### Computed bulk modulus and Debye temperature of crystals of space group P1

This table holds calculated bulk modulus and Debye temperature for 10 crystals of space group P1. The calculations used PET-OMat-S+D3(BJ) and were run in UPET.

| crystal | bulk modulus (GPa) | elastic Debye temperature (K) |
|---|---|---|
| Ga4InAs2P3 | 71 | 341.5 |
| Cd2GeSnAsP3 | 63 | 282.6 |
| Mg5ZnHg2Se4S4 | 54 | 224.3 |
| Al5Ga3Sb7As | 54 | 274.2 |
| ZnCd4HgSe5S | 52 | 181.5 |
| Mg3ZnTeSe3 | 47 | 221.9 |
| Mg2Cd2HgTe2Se3 | 44 | 167.6 |
| Ga2TeSe2 | 32 | 221.3 |
| GaIn3S6 | 30 | 236.7 |
| Ga4Te5Se | 29 | 191.9 |

Crystals with a higher Debye temperature mostly have a higher bulk modulus as well. The tendency does not hold for GaIn3S6 and ZnCd4HgSe5S. With 236.7 K against 181.5 K, GaIn3S6 has the higher Debye temperature, but its bulk modulus, 30 GPa, is lower than that of ZnCd4HgSe5S, 52 GPa. In this set, Ga4InAs2P3 has the highest bulk modulus and Ga4Te5Se the lowest bulk modulus, with values of 71 GPa and 29 GPa.